GPAW calculations with HSE06@PBE supplied the minimum direct gap, ionisation energy and electron affinity of the 10 sheets that contain molybdenum tabulated below. The geometries used here come from an earlier relaxation with rev-vdW-DF2.

```
crystal                      form  minimum direct gap (eV)  ionisation energy (eV)  electron affinity (eV)
MoO3                     2 layers                    4.175                     9.6                   6.302
MoSnO5               single layer                    4.741                     9.5                   5.231
CdMoTeO6             single layer                    4.767                     8.9                   4.332
MoBr2O2                  2 layers                    2.301                     7.6                   5.334
MoSiH4N2                 2 layers                    3.212                     6.9                   3.971
MoS2                 single layer                    2.411                     6.1                   3.713
MoSe2                    2 layers                    2.054                     5.3                   3.594
WMoSe4                   2 layers                    1.798                     5.3                   3.496
MoTe2     turned 180°, Te over Mo                    1.602                     4.9                   3.541
WMoTe4                   3 layers                    1.405                     4.8                   3.515
```

Of the crystals listed, CdMoTeO6 has the largest minimum direct gap, 4.767 eV, and WMoTe4 the smallest, 1.405 eV. The ionisation energy and the minimum direct gap mostly rise together in this table.

Compared with CdMoTeO6, MoO3 has a higher ionisation energy, 9.6 eV against 8.9 eV. Even so, its minimum direct gap of 4.175 eV is smaller than that of CdMoTeO6, 4.767 eV. Split by whether they contain oxygen, the crystals give mean minimum direct gaps of 3.996 eV for the 4 that do and 2.080 eV for the others.